## Crystals of space group I4_1/amd and their calculated volume per atom and net spin moment per atom

For 7 crystals of space group I4_1/amd, the volume per atom and net spin moment per atom were computed at the PBEsol level with the unnamed plane-wave code. The results are collected in the table. No calculation is required for the mean atomic mass, which is determined by the formula.

| crystal | volume per atom (Å³) | net moment per atom (μB) | mean atomic mass (u) |
|---|---|---|---|
| HoAgS2 | 20.47 | 1.0 | 84 |
| HoAgSe2 | 23.00 | 1.0 | 108 |
| HoAgTe2 | 27.73 | 0.9 | 132 |
| MnB | 8.01 | 0.7 | 33 |
| Na2NiCl4 | 22.56 | 0.3 | 35 |
| MgV2O4 | 10.30 | 0.0 | 27 |
| CaCr2O4 | 10.84 | 0.0 | 30 |

Where the net spin moment per atom is larger, the mean atomic mass is, as a rule, higher too. This tendency is not followed by HoAgS2 and HoAgTe2. Although HoAgS2 has the larger net spin moment per atom (1.0 μB against 0.9 μB), its mean atomic mass is lower (84 u against 132 u). Averaged over the 3 crystals that contain holmium, the net spin moment per atom is 1.0 μB. For the other crystals the average is 0.2 μB.